**Films with (111) faces: surface energy and mean nearest-neighbour distance**

For 8 films with (111) faces we computed the surface energy and mean nearest-neighbour distance at the EAM level in LAMMPS 22 Jul 2025. The results are given in the following table.

| crystal | crystal structure | film | surface energy (J/m²) | mean nearest-neighbour distance (Å) |
|---|---|---|---|---|
| Ag3Au(111) | Cu3Au type | 9.4 Å | 0.9 | 2.81 |
| TiAg3(111) | Cu3Au type | 9.4 Å | 1.0 | 2.84 |
| Au3Pd(111) | Cu3Au type | 4.7 Å | 1.0 | 2.72 |
| Ti3Ag(111) | Cu3Au type | 9.5 Å | 1.2 | 2.88 |
| CuAu3(111) | Cu3Au type | 6.9 Å | 1.3 | 2.70 |
| Cu3Au(111) | Cu3Au type | 4.4 Å | 1.3 | 2.52 |
| Fe3Ni(111) | Cu3Au type | 10.0 Å | 1.6 | 2.45 |
| Ru(111) | fcc | 19.8 Å | 2.7 | 2.71 |

The surface energy is highest for Ru(111) (2.7 J/m²) and lowest for Ag3Au(111) (0.9 J/m²). On the whole, the surface energy goes down as the mean nearest-neighbour distance goes up: where the mean nearest-neighbour distance is larger, the surface energy is mostly lower. The trend does not hold for Ti3Ag(111) and Ag3Au(111). The mean nearest-neighbour distance is 2.88 Å for Ti3Ag(111) and 2.81 Å for Ag3Au(111), while the surface energy is 1.2 J/m² for Ti3Ag(111), which is higher than the 0.9 J/m² of Ag3Au(111). The mean nearest-neighbour distance barely differs between Au3Pd(111) (2.72 Å) and Ru(111) (2.71 Å), yet the surface energy is 1.0 J/m² for the first and 2.7 J/m² for the second. On average, the surface energy is 1.0 J/m² for the 3 crystals that contain silver and 1.6 J/m² for all others.